# Table of crystals of space group Pm with volume per atom, formation energy and density

The table lists the volume per atom, formation energy and density of 7 crystals of space group Pm. All values were calculated with MACE-MPA-0 in MACE.

```
crystal,volume per atom (Å³),formation energy (eV/atom),density (g/cm³)
Sc5Al3N8,10.4,-1.623,4.16
Al2InBSb2AsP,24.2,-0.006,4.55
ZnCdO2,11.9,-1.250,7.33
Al3Ga2InSb6,30.8,-0.153,4.78
Mg4CdPdAs4,21.1,-0.427,4.85
NiPd2PtSi4,14.2,-0.560,8.44
Al4CoNi3,12.2,-0.530,5.85
```

Al3Ga2InSb6 has the largest volume per atom, with 30.8 Å³. Sc5Al3N8 has the smallest, with 10.4 Å³. The formation energy and the volume per atom tend to rise together. There may be exceptions. The tendency does not hold for Al2InBSb2AsP and Al3Ga2InSb6. The formation energy of Al2InBSb2AsP is -0.006 eV/atom, that of Al3Ga2InSb6 is -0.153 eV/atom. The volume per atom of Al2InBSb2AsP is 24.2 Å³, that of Al3Ga2InSb6 is 30.8 Å³, so it is smaller for Al2InBSb2AsP.